This table collects calculated formation energies for 9 crystals that contain antimony, obtained with PBEsol in VASP 6.6.1. The mean atomic mass was not calculated with the method above. It follows from the chemical formula.

```
crystal,mean atomic mass (u),formation energy (eV/atom)
CrSb2O6 (P-31m),44,-1.448
Ga3SbS4 (I4/mmm),57,-0.321
Ga2In2SbP3 (Pm),73,-0.196
CaMnSbBr (Pmm2),74,-0.570
In4B2Sb5N (P3m1),92,0.213
V3BiSb (R-3m),97,-0.010
AlGa3In2Sb6 (P31m),100,-0.079
In4Sb2AsP (Cm),101,-0.112
CuAuSb (P4/nmm),127,0.030
```

As a tendency, the mean atomic mass increases with the formation energy, so crystals with a higher formation energy mostly show a higher mean atomic mass. The tendency does not hold for In4B2Sb5N and In4Sb2AsP. Although the formation energy of In4B2Sb5N is higher (0.213 eV/atom against −0.112 eV/atom), its mean atomic mass is lower (92 u against 101 u). The formation energy of In4B2Sb5N, 0.213 eV/atom, is the highest value in the table, and that of CrSb2O6, −1.448 eV/atom, is the lowest. The 4 crystals that contain indium have a mean formation energy of −0.044 eV/atom, while the others have one of −0.464 eV/atom.